**Maximum atomic spin moments for a set of crystals that contain nickel**

The table lists the maximum atomic spin moments of 13 crystals that contain nickel, calculated with r2SCAN in VASP. The mean atomic mass follows from the formula alone and does not come from the calculations.

```
crystal        structure  mean atomic mass (u)  max. spin moment of an atom (μB)
NiAsO4            I4_1md                 32.94                               1.0
LiNiP2O7              C2                 21.78                               1.0
Ga2NiO4           I4/mmm                 37.45                               1.4
NiCN2               Cmcm                 24.68                               1.5
Sr2NiSO6            I4/m                 36.20                               1.7
VNiAs       half-Heusler                 61.52                               1.9
FeCoNi2           P4/mmm                 58.04                               3.0
Fe6Co5Ni            Cmmm                 57.37                               3.0
FeNi2Pd              R3m                 69.91                               3.0
SrMnNiAs2          I-4m2                 70.22                               3.6
MnNi9PdPt           P4mm                 73.72                               3.7
MnFeNi3Pd3          P4mm                 75.77                               3.9
MnFeNi3Pd3         P-4m2                 75.77                               4.0
```

The mean atomic mass generally follows the maximum atomic spin moment. A larger maximum atomic spin moment usually comes with a higher mean atomic mass, though not in every case. The trend does not hold everywhere. Compared with VNiAs, Fe6Co5Ni has a larger maximum atomic spin moment (3.0 μB against 1.9 μB), but its mean atomic mass is lower (57.37 u against 61.52 u). Grouping the table shows a mean maximum atomic spin moment of 3.8 μB among the 4 crystals that contain manganese and of 1.9 μB among the remainder.